# Computed values of basal-plane thermal expansion coefficient at 300 K and effective electron mass for crystals that contain cadmium

The following table gives 8 crystals that contain cadmium together with their basal-plane thermal expansion coefficient at 300 K and effective electron mass, as obtained from PBEsol calculations run in Quantum ESPRESSO 7.5.

| crystal | structure | basal-plane thermal expansion coefficient at 300 K (×10⁻⁶/K) | electron mass (mₑ) |
|---|---|---|---|
| CdSe | wurtzite | 4 | 0.05 |
| MgCdTe2 | P3m1 | 4 | 0.11 |
| ZnCdSe2 | P3m1 | 6 | 0.07 |
| ZnCdTe2 | P3m1 | 7 | 0.07 |
| ZnBeCdTe3 | P3m1 | 7 | 0.11 |
| CdGeN2 | R-3m | 11 | 0.11 |
| CaCd2P2 | P-3m1 | 11 | 0.11 |
| CdCN2 | R-3m | 13 | 0.70 |

The mean basal-plane thermal expansion coefficient at 300 K is 6 ×10⁻⁶/K for the 3 crystals that contain tellurium and 9 ×10⁻⁶/K for all other crystals in the table. A larger effective electron mass and a larger basal-plane thermal expansion coefficient at 300 K tend to go together in these crystals, even if not every crystal fits the pattern. Not every pair follows this pattern. Compare MgCdTe2 and ZnCdTe2: MgCdTe2 has the larger effective electron mass, 0.11 mₑ to 0.07 mₑ, and still its basal-plane thermal expansion coefficient at 300 K, 4 ×10⁻⁶/K, is smaller than the 7 ×10⁻⁶/K of ZnCdTe2.